The table lists the surface energy and mean nearest-neighbour distance of 13 films that contain arsenic. All values were calculated with PBE in CP2K.

```
crystal           crystal structure    film  surface energy (J/m²)  mean nearest-neighbour distance (Å)
Al2GaAs2P(11-20)               P3m1   5.9 Å                    0.8                                 2.42
GaAlAs2(110)                 P4/mmm  10.7 Å                    0.3                                 2.60
ZnSnAsP(010)                     Cc   4.1 Å                    0.5                                 2.43
NiAs2(010)                     Pnnm  11.5 Å                    1.0                                 2.35
RuAs2(100)                     Pnnm   5.4 Å                    1.9                                 2.39
RbAsF6(11-20)                   R-3  11.7 Å                    0.1                                 1.94
GaInAs2(11-20)                  R3m   6.2 Å                    0.5                                 2.54
In3Sb2As(010)                  Imm2  13.5 Å                    0.3                                 2.75
NbAs(100)                    I4_1md   5.2 Å                    2.2                                 2.59
BAs(110)                zinc blende  11.8 Å                    1.4                                 2.06
Al2AsP(11-20)                   R3m   3.9 Å                    0.6                                 2.34
BaNi2As2(110)                  C2/m  11.8 Å                    0.6                                 2.50
TaAs(110)                    I4_1md   4.9 Å                    1.5                                 2.61
```

For these crystals, the mean nearest-neighbour distance and the surface energy appear unrelated.